The table below gives the volume per atom, elastic constant C12 and maximum zone-centre phonon frequency without LO shift of 8 crystals that contain vanadium, as calculated with PET-OMat-S in UPET.

| crystal | volume per atom (Å³) | C12 (GPa) | max. phonon at Γ, no LO shift (cm⁻¹) |
|---|---|---|---|
| HfV (WC type) | 18.32 | 113 | 227 |
| NbV (CsCl type) | 15.95 | 143 | 233 |
| NbV2W (Heusler) | 15.25 | 164 | 259 |
| V3Zn (Cu3Au type) | 13.59 | 163 | 274 |
| V3AlC2 (P6_3/mmc) | 11.08 | 74 | 720 |
| HfTaVN3 (P3m1) | 10.48 | 163 | 530 |
| ZrV2N3 (P-3m1) | 9.92 | 132 | 570 |
| Ti3V2C2N3 (R3m) | 9.45 | 160 | 673 |

No clear tendency is found when the elastic constant C12 is compared with the maximum zone-centre phonon frequency without LO shift in this set. The elastic constant C12 ranges from 74 GPa for V3AlC2 to 164 GPa for NbV2W.